We calculated the electron affinity, ionisation energy and minimum direct gap of 7 films with (11-20) faces that contain oxygen with PBE+D3 in SIESTA 5.4.2. The table gives the values. All structures used here had first been relaxed with PBEsol.

| crystal | crystal structure | film | electron affinity (eV) | ionisation energy (eV) | minimum direct gap (eV) |
|---|---|---|---|---|---|
| AlGaO3(11-20) | R3c | 9.8 Å | 4.76 | 7.0 | 2.3 |
| AlInO3(11-20) | R3c | 7.7 Å | 4.72 | 6.6 | 1.8 |
| LaAlO3(11-20) | R-3c | 8.0 Å | 2.27 | 6.1 | 3.9 |
| ZnHgO2(11-20) | P3m1 | 6.7 Å | 4.59 | 5.9 | 1.4 |
| AlInCdO4(11-20) | R3m | 8.3 Å | 4.55 | 5.8 | 1.3 |
| MgZn2CdO4(11-20) | P3m1 | 5.0 Å | 3.75 | 5.5 | 1.8 |
| NaLaO2(11-20) | R-3m | 7.3 Å | 0.58 | 3.4 | 3.0 |

In this set, the electron affinity was largest for AlGaO3(11-20), with 4.76 eV, and smallest for NaLaO2(11-20), with 0.58 eV. The ionisation energy and the electron affinity mostly rose together: crystals with a higher ionisation energy generally showed a larger electron affinity. Comparing LaAlO3(11-20) with AlInCdO4(11-20) went against the tendency: the ionisation energy of LaAlO3(11-20) was higher (6.1 eV against 5.8 eV), yet its electron affinity was smaller (2.27 eV against 4.55 eV).